Computed Debye temperature, bulk modulus and density for a set of crystals that contain vanadium

This memo collects calculated Debye temperature, bulk modulus and density for 13 crystals that contain vanadium. The calculations were run with PBEsol in the unnamed code. The mean atomic mass is taken from the formula of each crystal and was not calculated.

```
crystal,structure,elastic Debye temperature (K),mean atomic mass (u),bulk modulus (GPa),density (g/cm³)
VAg3,P4/mmm,277,93.6,123.8,9.766
VSiGe,I4mm,623,50.6,164.3,6.275
V12AlSn3,Fm-3,273,62.2,171.7,7.151
VCu3,P4/mmm,392,60.4,178.3,8.575
VCu2,Immm,361,59.3,186.8,8.347
V7Cu,I4/mmm,401,52.5,194.7,6.830
V7Pt,Im-3m,408,69.0,221.4,8.758
Zr2VC3,P-3m1,765,44.9,257.6,6.578
ZrVC2,P4/mmm,798,41.5,258.7,6.375
V3Rh5,Amm2,485,83.4,269.1,10.487
Ta2VWC2,P3m1,457,103.5,272.7,13.680
VWC,Pmn2_1,550,82.3,306.0,11.948
TaVB4,Pmma,815,45.9,306.1,9.045
```

The highest bulk modulus in the table belongs to TaVB4 (306.1 GPa), and the lowest belongs to VAg3 (123.8 GPa). The bulk modulus and the Debye temperature mostly move in the same direction. A crystal with a higher bulk modulus usually also has a higher Debye temperature.

One exception: V7Cu has a higher bulk modulus than VSiGe (194.7 GPa against 164.3 GPa), while the Debye temperature of V7Cu is lower (401 K against 623 K). Although VWC and TaVB4 share almost the same bulk modulus (306.0 GPa against 306.1 GPa), the Debye temperature of VWC is 550 K and that of TaVB4 is 815 K. Taking the 4 crystals that contain carbon as one group, their mean bulk modulus is 273.8 GPa. The remaining crystals have a mean of 201.8 GPa.